## Results for crystals that contain tungsten: density, formation energy and volume per atom

Here are 14 crystals that contain tungsten with their density, formation energy and volume per atom, calculated with r2SCAN+rVV10 using VASP. Unlike the other columns, the mean atomic mass is simply worked out from the formula.

```
crystal               density (g/cm³)  mean atomic mass (u)  formation energy (eV/atom)  volume per atom (Å³)
Ti3WSi4 (Pmmm)                   6.36                  55.0                       -0.38                  14.3
Nb2WMoS8 (Pmm2)                  5.38                  60.2                       -1.13                  18.6
VWSe2S2 (P3m1)                   6.60                  76.1                       -0.70                  19.2
WMoSe2S2 (Pm)                    7.17                  83.6                       -0.84                  19.4
Nb2WMoSe8 (Imm2)                 7.06                  91.4                       -0.82                  21.5
WMo3Te4Se3S (Pm)                 7.41                 104.3                       -0.50                  23.3
RuWSi (half-Heusler)            10.71                 104.3                       -0.18                  16.2
HfNbW2Se8 (Pmm2)                 7.96                 105.9                       -0.83                  22.1
TaWSe4 (P-6m2)                   8.76                 113.4                       -0.75                  21.5
TaWTeSe3 (P3m1)                  8.86                 121.6                       -0.58                  22.8
WTeSe (Pm)                       9.27                 130.1                       -0.32                  23.3
PtWTe4 (P2/m)                    9.32                 148.2                       -0.06                  26.4
NbW3 (P2/m)                     16.54                 161.1                       -0.04                  16.2
PtW2 (fluorite)                 16.96                 187.6                        0.95                  18.4
```

There is a tendency for a higher formation energy to come with a higher density. Against this, Ti3WSi4 has a higher formation energy than HfNbW2Se8 (-0.38 eV/atom against -0.83 eV/atom), while its density is lower: 6.36 g/cm³ against 7.96 g/cm³. The highest formation energy belongs to PtW2 (0.95 eV/atom), while Nb2WMoS8 has the lowest (-1.13 eV/atom).